## Computed mean nearest-neighbour distance and surface energy of films that contain bismuth

The following data cover 13 films that contain bismuth. For each, the table gives the mean nearest-neighbour distance and surface energy, calculated with MACE-MPA-0+D3(BJ) in MACE.

| crystal | crystal structure | film | mean nearest-neighbour distance (Å) | surface energy (J/m²) |
|---|---|---|---|---|
| YNiBi(110) | half-Heusler | 13.5 Å | 2.74 | 1.441 |
| YPtBi(110) | half-Heusler | 11.9 Å | 2.84 | 1.377 |
| Li2NbBiO6(11-20) | R-3 | 7.8 Å | 1.96 | 1.039 |
| MgBi2O6(100) | P4_2/mnm | 9.7 Å | 2.08 | 1.008 |
| Ca4Bi2O(100) | I4/mmm | 7.1 Å | 2.68 | 0.973 |
| CuBiSeO(100) | P4/nmm | 7.9 Å | 2.30 | 0.756 |
| NbSi2BiO8(100) | I-4m2 | 6.9 Å | 1.74 | 0.742 |
| Sr4Bi2O(100) | I4/mmm | 5.1 Å | 2.80 | 0.734 |
| GaBiO3(001) | C2/m | 20.7 Å | 2.04 | 0.705 |
| Bi4PClO4(010) | C2/m | 7.7 Å | 2.29 | 0.699 |
| BaBiBrO2(100) | I4mm | 8.1 Å | 2.47 | 0.676 |
| CdBiS2Cl(001) | Pnma | 6.3 Å | 2.58 | 0.624 |
| NaBiS2(11-20) | R-3m | 4.0 Å | 2.59 | 0.508 |

Knowing the mean nearest-neighbour distance of a crystal here tells one little about its surface energy. Of the crystals listed, YNiBi(110) has the highest surface energy, at 1.441 J/m², and NaBiS2(11-20) has the lowest surface energy, at 0.508 J/m².